Given below are density of states near the Fermi level, work function and net spin moment per atom of 8 films that contain manganese, as calculated with RPBE using SIESTA 5.4.2. The crystal structures had been relaxed with a different method, PBE, before these calculations.

| crystal | crystal structure | film | DOS within 0.2 eV of the Fermi level (states/eV per atom) | work function (eV) | net moment per atom (μB) |
|---|---|---|---|---|---|
| MnBe3B2(111) | – | 11 Å, Mn at the surface | 0.514 | 3.107 | 0.5 |
| YMnAs2(100) | P4/nmm | 7.7 Å | 0.542 | 3.446 | 0.6 |
| LaMnSi2(001) | Cmcm | 6.0 Å | 0.496 | 3.129 | 0.7 |
| CaMnSi(100) | P4/nmm | 5.9 Å | 0.668 | 2.460 | 0.7 |
| MnSi(001) | P2_13 | 6.8 Å | 0.616 | 4.006 | 0.9 |
| MnPt3(111) | Cu3Au type | 11.3 Å | 0.883 | 4.877 | 1.1 |
| MnZnPd2(110) | Pmmm | 4.5 Å | 0.394 | 4.172 | 1.1 |
| Mn3CdTe4(10-10) | P-3m1 | 11.0 Å | 0.565 | 4.585 | 1.6 |

The net spin moment per atom and the density of states near the Fermi level vary independently of each other in this set, as far as can be seen.